### Point defects in crystals that contain indium and their calculated distance to the site's neighbours, substitution energy and change in volume per atom

I ran PBEsol calculations in the unnamed plane-wave code for 11 point defects in crystals that contain indium, and the table gives the resulting distance to the site's neighbours, substitution energy and change in volume per atom.

```
crystal       crystal structure                      defect  mean distance to neighbours (Å)  substitution energy (eV)  change in volume (%)
InB2N3                     P3m1  Ge-doped, cell of 48 atoms                           1.9892                     −1.99                −1.391
Al2In3As5                   R3m  Mg-doped, cell of 40 atoms                           2.5556                     −0.05                −0.524
Al2In5Sb3As4                R3m  Zn-doped, cell of 42 atoms                           2.5925                      0.47                −0.457
In2SnTe                   I-42d  Cd-doped, cell of 32 atoms                           2.8204                      0.40                −0.432
In2Pt              antifluorite  Mn-doped, cell of 24 atoms                           2.7369                      2.42                 0.012
InAgO2                     R-3m  Sn-doped, cell of 28 atoms                           2.1049                     −0.09                 0.784
GaIn4Sb5                    R3m  Pb-doped, cell of 30 atoms                           2.9450                      0.93                 1.377
Ti2InN                 P6_3/mmc   B-doped, cell of 32 atoms                           2.1374                      2.52                 1.688
YSc2InN4                 I4/mmm  Pb-doped, cell of 32 atoms                           2.4770                      6.28                 2.276
Ga3InCu4O8                 P2/m  Hg-doped, cell of 32 atoms                           2.0996                      1.40                 2.511
AlIn5N6                    P3m1  Se-doped, cell of 36 atoms                           2.5802                      0.65                 4.098
```

Of the crystals listed, Pb-doped GaIn4Sb5 has the largest distance to the site's neighbours, at 2.9450 Å, while Ge-doped InB2N3 has the smallest, at 1.9892 Å. Comparing the substitution energy with the distance to the site's neighbours across the table, no consistent relation emerges.